## Crystals of space group P321: volume per atom and band gap

The table lists the volume per atom and band gap of 6 crystals of space group P321, calculated with PBE in Quantum ESPRESSO.

<table>
<tr><th>crystal</th><th>volume per atom (Å³)</th><th>band gap (eV)</th></tr>
<tr><td>Zn3Cu5Au4</td><td>14.712</td><td>0.000</td></tr>
<tr><td>AlCl3</td><td>22.223</td><td>2.478</td></tr>
<tr><td>Zn3Cu7Au2</td><td>13.558</td><td>0.000</td></tr>
<tr><td>TiSiO4</td><td>19.109</td><td>3.567</td></tr>
<tr><td>Ta3NbV2N6</td><td>10.829</td><td>0.000</td></tr>
<tr><td>ZrSiO4</td><td>20.735</td><td>4.654</td></tr>
</table>

The volume per atom and the band gap tend to rise together. Compare AlCl3 with TiSiO4: the volume per atom is 22.223 Å³ and 19.109 Å³, so AlCl3 has the larger volume per atom. The band gap of AlCl3 (2.478 eV) is nevertheless smaller than that of TiSiO4 (3.567 eV). The volume per atom ranges from 10.829 Å³ for Ta3NbV2N6 to 22.223 Å³ for AlCl3.